PBEsol+D3 calculations in SIESTA supply the mean nearest-neighbour distance and band gap for the 10 sheets that contain gallium of this table.

| crystal | form | mean nearest-neighbour distance (Å) | band gap (eV) |
|---|---|---|---|
| Ga4SeS3 | 2 layers | 2.36 | 2.0 |
| Ga2SeS | single layer | 2.40 | 2.4 |
| GaInS2 | single layer | 2.44 | 2.2 |
| GaSe | single layer | 2.45 | 2.2 |
| Ga2TeSe | 2 layers | 2.50 | 1.0 |
| AlGa5Te5Se | single layer | 2.53 | 1.5 |
| AlGa10InTe10Se2 | single layer | 2.55 | 1.5 |
| GaTe | 2 layers | 2.55 | 0.9 |
| Ga5InTe5Se | single layer | 2.57 | 1.4 |
| GaInTe2 | turned 180°, Te over a hollow | 2.68 | 0.7 |

As a rule, the mean nearest-neighbour distance is smaller where the band gap is larger, with some exceptions. AlGa10InTe10Se2 has a larger band gap than Ga2TeSe (1.5 eV against 1.0 eV). Its mean nearest-neighbour distance, at 2.55 Å, is nevertheless larger than the 2.50 Å of Ga2TeSe. The mean nearest-neighbour distance ranges from 2.36 Å for Ga4SeS3 to 2.68 Å for GaInTe2.